This section reports the electron affinity, ionisation energy and minimum direct gap of 10 films with (010) faces. The values were calculated with SIESTA 5.4.2, using WC. The crystal structures used here had previously been relaxed with PBE.

| crystal | crystal structure | film | electron affinity (eV) | ionisation energy (eV) | minimum direct gap (eV) |
|---|---|---|---|---|---|
| CsPbI3(010) | Pnma | 7.3 Å | 3.230 | 5.97 | 2.8 |
| YSc3Ga2In3N9(010) | – | 7 Å, Ga at the surface | 4.267 | 4.61 | 0.5 |
| SiGe5(010) | Imm2 | 18.2 Å, H-capped | 3.757 | 4.25 | 0.8 |
| ZnBi(010) | Pbca | 4.1 Å | 3.312 | 4.22 | 1.2 |
| Ga3AlN4(010) | Cm | 6.4 Å | 3.870 | 5.88 | 2.0 |
| K2SiPbTe4(010) | C2/m | 4.2 Å | 2.847 | 4.59 | 1.8 |
| YScInN3(010) | – | 7 Å, Y at the surface | 2.677 | 3.82 | 1.3 |
| Mg2ZnO3(010) | Immm | 8.6 Å | 2.436 | 5.02 | 2.6 |
| K2Au2GeSe4(010) | Fddd | 14.0 Å | 3.601 | 5.01 | 1.5 |
| Si2Sn(010) | Imm2 | 18.6 Å, H-capped | 3.922 | 4.37 | 0.5 |

The lowest ionisation energy was calculated for YScInN3(010), 3.82 eV, whereas CsPbI3(010) reaches the highest ionisation energy in the set, 5.97 eV. A broad positive relation between minimum direct gap and ionisation energy is observed: a larger minimum direct gap mostly goes with a higher ionisation energy. A counterexample is YScInN3(010), whose minimum direct gap (1.3 eV) is larger than that of YSc3Ga2In3N9(010) (0.5 eV) but whose ionisation energy (3.82 eV) is lower than the value for YSc3Ga2In3N9(010) (4.61 eV). For ZnBi(010) and Si2Sn(010), the tendency is not followed either. ZnBi(010) is found to have the larger minimum direct gap of the two (1.2 eV and 0.5 eV, respectively), whereas the ionisation energy calculated for ZnBi(010) (4.22 eV) is lower than that calculated for Si2Sn(010) (4.37 eV).